**Results for crystals of three elements: minimum direct gaps**

For 14 crystals of three elements we calculated the minimum direct gaps with PBE0@PBE in GPAW 26.7.0, and the results are in the table below. Before these calculations, all structures were relaxed with PBE. The mean atomic mass is simply derived from the formula, so it does not depend on the calculations.

| crystal | structure | mean atomic mass (u) | minimum direct gap (eV) |
|---|---|---|---|
| Sr2SO | R-3m | 55.8 | 4.8 |
| GaAlP2 | P3m1 | 39.7 | 3.0 |
| Li2HfN2 | P-3m1 | 44.1 | 4.6 |
| SiGeO4 | C222_1 | 27.5 | 6.7 |
| Cs2BrCl | R-3m | 95.3 | 6.3 |
| NbBrO2 | P4/mmm | 51.2 | 3.6 |
| Al3SbP2 | Cc | 44.1 | 2.5 |
| Na3LiBr4 | P-43m | 49.4 | 6.1 |
| La5AlO9 | P3m1 | 57.7 | 4.7 |
| Zr3HfO8 | P1 | 48.3 | 6.4 |
| AuBS2 | I-42d | 68.0 | 3.2 |
| Ta2Pb2O7 | Fd-3m | 80.8 | 3.8 |
| Al2SbAs | R3m | 62.7 | 1.6 |
| GaInP2 | Cm | 61.6 | 2.1 |

Sorting by mean atomic mass does not bring the minimum direct gap into any recognisable order. Looking at the 3 crystals that contain phosphorus, their minimum direct gap averages 2.5 eV. The other crystals average 4.7 eV.